The table below lists the density of states near the Fermi level and volume per atom of 14 elemental crystals, all calculated with PBE in Quantum ESPRESSO 7.5.

```
crystal  structure  DOS within 0.2 eV of the Fermi level (states/eV per atom)  volume per atom (Å³)
Sc             bcc                                                      2.575                 24.86
Ru             bcc                                                      2.054                 14.26
Cr             hcp                                                      1.573                 11.90
Hf             fcc                                                      1.522                 22.55
Ta             bcc                                                      1.352                 18.26
Mo             hcp                                                      1.320                 16.12
Ta          P6/mmm                                                      1.101                 18.60
Re        P6_3/mmc                                                      0.730                 14.94
Bi            Cmce                                                      0.557                 32.43
Sn             fcc                                                      0.547                 28.09
Tl             bcc                                                      0.509                 31.34
Li             hcp                                                      0.492                 20.26
Cu           Fd-3m                                                      0.327                 12.66
Au             bcc                                                      0.292                 18.01
```

There is no obvious tendency linking volume per atom and density of states near the Fermi level among these crystals.